Below are 7 crystals of space group P2_12_12_1. Their volume per atom and density come from calculations with SevenNet-l3i5+D3(BJ) in SevenNet.

| crystal | volume per atom (Å³) | density (g/cm³) |
|---|---|---|
| H8C16S3 | 10.6 | 1.72 |
| Na2SnO2 | 16.2 | 4.04 |
| Na2GeO2 | 14.6 | 3.43 |
| H2SeO4 | 11.4 | 3.01 |
| Ba3B2As4 | 30.6 | 4.42 |
| TeH2O4 | 11.5 | 4.01 |
| Na2PbO2 | 16.5 | 5.75 |

Of all the crystals, Ba3B2As4 has the largest volume per atom (30.6 Å³). H8C16S3 has the smallest volume per atom (10.6 Å³). There is a trend in the table. Crystals with a higher density tend to have a larger volume per atom. TeH2O4 and Na2GeO2 go against this trend. The density of TeH2O4 is higher (4.01 g/cm³ against 3.43 g/cm³). But its volume per atom is smaller (11.5 Å³ against 14.6 Å³). I used a simple rule for density. It is the mean atomic mass over the volume per atom. With u and Å³, a factor of 1.6605 converts it to g/cm³. We can follow one element down its group: Na2GeO2 14.6 Å³, Na2SnO2 16.2 Å³, Na2PbO2 16.5 Å³. The volume per atom grows from each crystal to the next.